For 17 crystals that contain cadmium, the density and volume per atom were computed with CHGNet 0.3.0. The program used was the chgnet package. The table summarises the results. We should point out that the mean atomic mass is simply obtained from the formula and was not calculated.

```
crystal      structure  density (g/cm³)  mean atomic mass (u)  volume per atom (Å³)
In2CdTe4           I-4            5.169                 121.8                39.118
Ga2CdTe4           I-4            5.299                 108.9                34.126
Mg2Zn2CdTe5       Imm2            4.735                  93.0                32.604
Y2CdSe4         spinel            4.870                  86.6                29.524
Cd2HgSeS2         P3m1            5.692                  94.8                27.640
Cd2Hg2SeS3        P3m1            6.050                 100.1                27.488
MgCdSeS           P3m1            3.865                  61.9                26.607
CdCu2SnSe4       I-42m            5.509                  84.3                25.399
Mg2Zn5CdSe8        R3m            4.608                  70.0                25.217
ZnCdSeS           Pmm2            4.849                  72.2                24.729
CdGeP2           I-42d            4.399                  61.7                23.310
Cr2CdSe4        spinel            5.511                  76.0                22.914
Mg2CdO3             Cm            4.173                  34.8                13.864
La2TiCdO6        Fm-3m            6.489                  53.4                13.666
CdO          rock salt            7.812                  64.2                13.647
CdAl2O4         spinel            5.039                  32.9                10.846
Mg2CdCo3O6        P3m1            5.765                  36.2                10.413
```

Among these crystals, the volume per atom is largest for In2CdTe4 and smallest for Mg2CdCo3O6, with values of 39.118 Å³ and 10.413 Å³ respectively. Broadly speaking, the volume per atom increases with the mean atomic mass in this set, so that a higher mean atomic mass generally means a larger volume per atom. Not every crystal fits this picture. For Cr2CdSe4 the mean atomic mass is 76.0 u, which is higher than the 61.9 u of MgCdSeS, but for MgCdSeS the volume per atom is 26.607 Å³, and that of Cr2CdSe4, 22.914 Å³, is smaller. The 5 crystals that contain oxygen have a mean volume per atom of 12.487 Å³, while the others have a mean of 28.223 Å³.